For 11 crystals of space group P2/m, densities of states near the Fermi level were calculated with r2SCAN+rVV10 in VASP 6.6.1. The table sums up what came out. All structures used here come from an earlier relaxation with PBE+D3(BJ). Unlike the other columns, mean atomic mass follows from the chemical formula alone.

```
crystal	DOS within 0.2 eV of the Fermi level (states/eV per atom)	mean atomic mass (u)
ZrTaS4	0.336	67
VPtTe2Se2	0.398	110
NbMoS4	0.499	53
TaPtS4	0.562	84
WMoS4	0.327	68
NbBiP2I2	0.431	103
NbInP2I2	0.484	87
ZrSnTe2Se2	0.319	104
TaSnTe4	0.395	135
NbGaSe4	0.291	80
ZrSnSe4	0.171	88
```

There is no obvious pattern connecting mean atomic mass with density of states near the Fermi level in the table. The highest density of states near the Fermi level in the table belongs to TaPtS4, at 0.562 states/eV per atom, and the lowest to ZrSnSe4, at 0.171 states/eV per atom. If we split the table, the 3 crystals that contain zirconium come to 0.275 states/eV per atom on average for density of states near the Fermi level, and the remaining ones to 0.423 states/eV per atom. Close mean atomic mass values do not guarantee close density of states near the Fermi level values. NbInP2I2 and ZrSnSe4 sit at 87 u and 88 u for mean atomic mass, but at 0.484 states/eV per atom and 0.171 states/eV per atom for density of states near the Fermi level.